Below are 14 crystals of space group P-3m1 with their minimum direct gaps. The values come from calculations with GLLB-SC, run in GPAW 26.7.0. The geometries used here were relaxed with another method, PBE+D3(BJ). Note on the mean atomic mass: it is taken from the formula. It was not calculated.

```
crystal   minimum direct gap (eV)  mean atomic mass (u)
SiSn3Se8                    1.274                  84.7
Pd3P2S8                     2.675                  49.1
Mo2SeS3                     1.814                  61.2
HfSn2S6                     2.567                  67.6
ZnCd2Br6                    4.709                  85.5
ZrHfS4                      2.476                  66.3
CaPb3I8                     4.397                 139.7
ZnCd2I6                     3.022                 116.8
MoSeS                       1.832                  69.0
Ga2TeSe                     0.960                  86.5
ZrSn4S10                    2.429                  59.1
ZnCd2Cl6                    6.049                  55.9
PtSn2S6                     1.999                  69.4
ZrHf3S8                     1.847                  73.6
```

In this table, the mean atomic mass does not follow the minimum direct gap in any clear way. Consider ZnCd2Cl6 6.049 eV, ZnCd2Br6 4.709 eV, ZnCd2I6 3.022 eV. One element goes down a group from each crystal to the next. The minimum direct gap falls every time. The minimum direct gap is largest for ZnCd2Cl6 (6.049 eV) and smallest for Ga2TeSe (0.960 eV). The mean minimum direct gap is 4.593 eV for the crystals that contain cadmium. There are 3 of them. The mean for all other crystals is 2.206 eV.